Calculated band gap and effective electron mass of crystals that contain sulfur

Using CP2K and PBE, we calculated the band gap and effective electron mass for 8 crystals that contain sulfur, and the table shows the results. The atomic positions and cell shapes come from an earlier relaxation with PBEsol. The mean atomic mass is not a calculated result. It follows directly from each crystal's formula.

| crystal | structure | band gap (eV) | mean atomic mass (u) | electron mass (mₑ) |
|---|---|---|---|---|
| NaLiS2 | P-3m1 | 1.15 | 23.5 | 0.511 |
| Ba3Zr2S7 | I4/mmm | 0.42 | 68.2 | 0.238 |
| Ta3VS10 | Pm | 0.53 | 65.3 | 1.629 |
| MgSnPbS3 | I4mm | 0.46 | 74.4 | 0.281 |
| SiS2 | P6_222 | 1.90 | 30.7 | 0.316 |
| BiS2 | C2/m | 0.99 | 91.0 | 0.353 |
| Mg6TeSeS4 | P3 | 2.69 | 40.1 | 0.242 |
| Li2SO4 | Fddd | 6.22 | 15.7 | 0.629 |

No crystal in the table exceeds the band gap of Li2SO4, at 6.22 eV, and none falls below that of Ba3Zr2S7, at 0.42 eV. A larger band gap mostly comes with a lower mean atomic mass.

The trend does not hold for BiS2 and Ba3Zr2S7. With 0.99 eV against 0.42 eV, BiS2 is the one whose band gap is larger, but its mean atomic mass is higher (91.0 u against 68.2 u). Mg6TeSeS4 and NaLiS2 break the pattern too: Mg6TeSeS4 has the larger band gap (2.69 eV against 1.15 eV), yet its mean atomic mass is higher than that of NaLiS2 (40.1 u against 23.5 u).